### Calculated Young's modulus and bulk modulus of crystals of two elements

The table below gives the Young's modulus and bulk modulus of 10 crystals of two elements, all calculated with PBEsol in VASP.

```
crystal            Young's modulus (GPa)  bulk modulus (GPa)
TaPt (P4/nmm)                     239.14              255.59
TaNi3 (I4/mmm)                    273.08              245.12
AuPt (CsCl type)                   98.44              222.48
AlN (Pa-3)                        289.22              189.97
OsAs2 (Pnnm)                      311.92              186.16
BSb (zinc blende)                 202.88              106.28
AgH (wurtzite)                     66.42               95.04
MgS (P6_3mc)                       49.29               58.28
GdCd (CsCl type)                   60.31               57.95
Mg3In (P6_3/mmc)                   37.15               42.61
```

Crystals with a higher Young's modulus tend to have a higher bulk modulus as well, although the relation is not strict. Compared with TaPt, OsAs2 has the higher Young's modulus (311.92 GPa against 239.14 GPa) and yet the lower bulk modulus (186.16 GPa against 255.59 GPa). The Young's modulus ranges from 37.15 GPa for Mg3In to 311.92 GPa for OsAs2.